This table collects the lattice parameter a and density of 6 crystals with the bcc structure. Each value was calculated in VASP with r2SCAN+D3(BJ).

| crystal | a (Å) | density (g/cm³) |
|---|---|---|
| Li | 3.37 | 0.60 |
| V | 2.97 | 6.48 |
| Sn | 3.74 | 7.54 |
| Lu | 3.87 | 10.01 |
| Mo | 3.14 | 10.29 |
| Ta | 3.30 | 16.80 |

Of all entries, Lu shows the largest lattice parameter a and V the smallest, with values of 3.87 Å and 2.97 Å. Here the density varies without clear regard to the lattice parameter a.